Each row of the table is one of 13 crystals that contain cadmium. The columns hold maximum atomic spin moment and density of states near the Fermi level, and these were computed in SIESTA with PBEsol.

```
crystal,max. spin moment of an atom (μB),DOS within 0.2 eV of the Fermi level (states/eV per atom)
SrCdFeBi (I4/mmm),2.39,1.22
V3CdN (Pm-3m),0.41,1.21
VCd2Ge (P4/mmm),2.06,0.91
Mn3Zn2Cd (Cmmm),3.17,0.84
Na2CdFeAs2 (P-4m2),3.14,0.72
In8CdFe (C222),1.87,0.56
CaMn2CdBi4 (Pmm2),3.92,0.50
Mn2CdPdSb2 (R3m),4.23,0.50
Mn2CdCuSb2 (R3m),3.97,0.49
MnCdSb2S2 (Pm),2.92,0.47
ZnCd2CuO4 (P3m1),0.26,0.47
ZnCdNiO3 (Imm2),1.53,0.27
Mn3Cd2O5 (I4/mmm),4.61,0.17
```

For the maximum atomic spin moment, the two ends of the range are Mn3Cd2O5 and ZnCd2CuO4. Mn3Cd2O5 sits at the top with 4.61 μB, and ZnCd2CuO4 sits at the bottom with 0.26 μB. The density of states near the Fermi level and the maximum atomic spin moment show no clear relation in this table. Of the crystals in the table, 6 contain manganese. These have a mean maximum atomic spin moment of 3.80 μB. The other crystals have a mean of 1.67 μB.